Computed electron affinity, minimum direct gap and ionisation energy of selected films that contain sulfur

Here we collect calculated electron affinity, minimum direct gap and ionisation energy for 10 films that contain sulfur. The calculations used HSE06@PBE and were run in GPAW. All structures used here were first relaxed with r2SCAN.

```json
[
  {"crystal": "LaSO(110)", "crystal structure": "Cmce", "film": "8.0 Å", "electron affinity (eV)": 1.37, "minimum direct gap (eV)": 3.161, "ionisation energy (eV)": 4.385},
  {"crystal": "Pb4TeSeS2(100)", "crystal structure": "C2/m", "film": "21.1 Å", "electron affinity (eV)": 4.32, "minimum direct gap (eV)": 1.147, "ionisation energy (eV)": 5.358},
  {"crystal": "TlS(101)", "crystal structure": "I4/mcm", "film": "5.1 Å", "electron affinity (eV)": 3.28, "minimum direct gap (eV)": 2.296, "ionisation energy (eV)": 5.479},
  {"crystal": "NaLuS2(11-20)", "crystal structure": "R-3m", "film": "7.7 Å", "electron affinity (eV)": 2.14, "minimum direct gap (eV)": 3.670, "ionisation energy (eV)": 5.808},
  {"crystal": "BaTeS2(100)", "crystal structure": "P-42_1m", "film": "7.2 Å", "electron affinity (eV)": 3.66, "minimum direct gap (eV)": 2.394, "ionisation energy (eV)": 6.002},
  {"crystal": "BiSI(010)", "crystal structure": "Pnma", "film": "6.2 Å", "electron affinity (eV)": 3.80, "minimum direct gap (eV)": 2.381, "ionisation energy (eV)": 6.135},
  {"crystal": "Cd3SeS2(110)", "crystal structure": "Cmc2_1", "film": "6.3 Å", "electron affinity (eV)": 3.85, "minimum direct gap (eV)": 2.799, "ionisation energy (eV)": 6.644},
  {"crystal": "InAgS2(110)", "crystal structure": "I-42d", "film": "6.3 Å", "electron affinity (eV)": 4.08, "minimum direct gap (eV)": 2.564, "ionisation energy (eV)": 6.648},
  {"crystal": "Zn2CdS3(110)", "crystal structure": "Cmc2_1", "film": "11.7 Å", "electron affinity (eV)": 3.62, "minimum direct gap (eV)": 3.177, "ionisation energy (eV)": 6.795},
  {"crystal": "GaInS3(11-20)", "crystal structure": "R3c", "film": "9.5 Å", "electron affinity (eV)": 5.16, "minimum direct gap (eV)": 2.008, "ionisation energy (eV)": 7.170}
]
```

Of all the crystals listed, NaLuS2(11-20) has the largest minimum direct gap, at 3.670 eV. The smallest value belongs to Pb4TeSeS2(100), at 1.147 eV. The electron affinity and the minimum direct gap tend to move in opposite directions here: a larger electron affinity usually comes with a smaller minimum direct gap. Cd3SeS2(110) and TlS(101) go against this trend. Cd3SeS2(110) has the larger electron affinity of the two (3.85 eV against 3.28 eV), yet its minimum direct gap (2.799 eV) is larger than that of TlS(101) (2.296 eV).